The following 14 carbon-doped crystals were calculated with PBEsol in Quantum ESPRESSO 7.5, and the table gives their maximum gap near the Fermi level and substitution energy.

| crystal | crystal structure | defect | max. gap near the Fermi level (eV) | substitution energy (eV) |
|---|---|---|---|---|
| Al3BAs4 | P3m1 | C-doped, cell of 32 atoms | 0.288 | 1.076 |
| SiGe | R-3m | C-doped, −1% biaxial strain in the (0001) plane, cell of 28 atoms | 0.387 | 1.437 |
| Sc4InN5 | C2/m | C-doped, cell of 30 atoms | 0.419 | 4.146 |
| AlGa5As6 | R3 | C-doped, cell of 24 atoms | 0.491 | 2.288 |
| Ga3As2P | P3m1 | C-doped, cell of 24 atoms | 0.567 | 2.788 |
| Ge2PBr | – | C-doped, sheet, cell of 32 atoms | 0.650 | 2.342 |
| Ga2AsP | R3m | C-doped, cell of 32 atoms | 0.712 | 2.391 |
| Ca3BN3 | P4/mmm | C-doped, cell of 28 atoms | 1.163 | 3.304 |
| GaAlP2 | R3m | C-doped, cell of 28 atoms | 1.380 | 2.798 |
| GaN | wurtzite | C-doped, cell of 36 atoms | 1.773 | 3.736 |
| AlGa5N6 | P3m1 | C-doped, cell of 48 atoms | 1.811 | 3.605 |
| Al5GaN6 | P3m1 | C-doped, cell of 48 atoms | 2.089 | 3.985 |
| GaAlN2 | P3m1 | C-doped, cell of 36 atoms | 2.534 | 4.205 |
| BN | zinc blende | C-doped, cell of 54 atoms | 3.964 | 4.690 |

The largest maximum gap near the Fermi level in the table belongs to C-doped BN (3.964 eV), the smallest to C-doped Al3BAs4 (0.288 eV). The substitution energy and the maximum gap near the Fermi level broadly rise together: a higher substitution energy usually comes with a larger maximum gap near the Fermi level. C-doped Sc4InN5 and C-doped GaAlP2 do not follow this tendency. C-doped Sc4InN5 has the higher substitution energy (4.146 eV against 2.798 eV), but its maximum gap near the Fermi level (0.419 eV) is smaller than that of C-doped GaAlP2 (1.380 eV). With almost equal substitution energies, 4.146 eV for C-doped Sc4InN5 and 4.205 eV for C-doped GaAlN2, the two crystals differ clearly in maximum gap near the Fermi level, at 0.419 eV and 2.534 eV. A mean maximum gap near the Fermi level of 1.965 eV is found for the 7 crystals that contain nitrogen, and one of 0.639 eV for the rest. Only neutral defects are considered. Atoms are exchanged with the pure elements.